A computational survey of distance to the site's neighbours and maximum gap near the Fermi level in tin-doped crystals

This table lists 12 tin-doped crystals together with their distance to the site's neighbours and maximum gap near the Fermi level, each computed with PBEsol as implemented in VASP.

```
crystal    crystal structure                                                             defect  mean distance to neighbours (Å)  max. gap near the Fermi level (eV)
GaAl3N4                Pm-3m                                         Sn-doped, cell of 32 atoms                             2.14                                 1.4
SiB3                    Imma                                         Sn-doped, cell of 32 atoms                             2.17                                 1.0
Al3InAs3P                 Cm                                         Sn-doped, cell of 32 atoms                             2.65                                 1.0
SiC                 wurtzite                                         Sn-doped, cell of 48 atoms                             2.10                                 2.1
Al2GaInN4              P-42m                                         Sn-doped, cell of 32 atoms                             2.08                                 1.7
Al5As4P                I-4m2                                         Sn-doped, cell of 50 atoms                             2.60                                 1.3
GaAlAs2                P-4m2                                         Sn-doped, cell of 32 atoms                             2.65                                 0.7
TiCoSb                   R3m  Sn-doped, −2% biaxial strain in the (111) plane, cell of 24 atoms                             2.53                                 0.9
Ga4GeO8                 C2/m                                         Sn-doped, cell of 26 atoms                             2.09                                 1.7
YSc3O6                    R3                                         Sn-doped, cell of 40 atoms                             2.21                                 2.9
Al3InAs4               P-43m                                         Sn-doped, cell of 32 atoms                             2.64                                 0.7
LaPtSb          half-Heusler                                         Sn-doped, cell of 24 atoms                             2.91                                 0.3
```

The largest maximum gap near the Fermi level in the table belongs to Sn-doped YSc3O6 (2.9 eV), and the smallest to Sn-doped LaPtSb (0.3 eV). A larger distance to the site's neighbours is, for the most part, accompanied by a smaller maximum gap near the Fermi level. Comparing Sn-doped YSc3O6 with Sn-doped Al2GaInN4 illustrates a departure from the trend. With a distance to the site's neighbours of 2.21 Å against 2.08 Å, Sn-doped YSc3O6 might be expected to follow the pattern, yet its maximum gap near the Fermi level of 2.9 eV is larger than the 1.7 eV found for Sn-doped Al2GaInN4.